# Calculated density of states near the Fermi level, change in volume per atom, distance to the site's neighbours and substitution energy of point defects in crystals that contain zinc

Here we have calculated the density of states near the Fermi level, change in volume per atom, distance to the site's neighbours and substitution energy for 10 point defects in crystals that contain zinc, using r2SCAN as the method and VASP 6.6.1 as the program, and collected the results in a table.

```
crystal  crystal structure                      defect  DOS within 0.4 eV of the Fermi level (states/eV per atom)  change in volume (%)  mean distance to neighbours (Å)  substitution energy (eV)
ZnSnAs2                R3m   C-doped, cell of 28 atoms                                                      0.158                  -3.9                            2.041                     2.976
ZnPd6Pb             P4/mmm  Ag-doped, cell of 32 atoms                                                      0.806                  -1.2                            2.821                     1.047
VZn3            Cu3Au type  In-doped, cell of 32 atoms                                                      0.464                   1.8                            2.753                     0.372
MgZnAg6             P4/mmm  Cd-doped, cell of 32 atoms                                                      0.269                   0.4                            2.927                     0.367
NaZnSb              P4/nmm  Cu-doped, cell of 24 atoms                                                      0.157                  -1.5                            2.732                     0.306
ZrZn2          cubic Laves   Y-doped, cell of 24 atoms                                                      0.903                   1.5                            3.130                     0.078
LaZn             CsCl type  Al-doped, cell of 32 atoms                                                      0.917                   0.2                            3.264                    -0.087
HfZn2          cubic Laves  Zr-doped, cell of 24 atoms                                                      0.876                   0.4                            3.060                    -0.223
MgZn2          cubic Laves  Hf-doped, cell of 24 atoms                                                      0.288                   0.1                            3.014                    -0.268
YZn              CsCl type  Ga-doped, cell of 32 atoms                                                      0.761                   0.0                            3.089                    -0.660
```

Of all the crystals listed, Al-doped LaZn has the highest density of states near the Fermi level (0.917 states/eV per atom) and Cu-doped NaZnSb the lowest (0.157 states/eV per atom). The density of states near the Fermi level and the distance to the site's neighbours generally go up together here: where the density of states near the Fermi level is higher, the distance to the site's neighbours is usually larger too. An exception can be found in Ag-doped ZnPd6Pb and Hf-doped MgZn2. With 0.806 states/eV per atom, Ag-doped ZnPd6Pb has a higher density of states near the Fermi level than Hf-doped MgZn2 with 0.288 states/eV per atom, yet its distance to the site's neighbours (2.821 Å) is smaller than the distance to the site's neighbours of Hf-doped MgZn2 (3.014 Å). Two crystals can be alike in one property and quite different in another. C-doped ZnSnAs2 and Cu-doped NaZnSb have nearly the same density of states near the Fermi level, 0.158 states/eV per atom and 0.157 states/eV per atom, but their distance to the site's neighbours differs clearly, at 2.041 Å and 2.732 Å. The defect energies shown are for neutral defects, with atoms exchanged with the pure elements.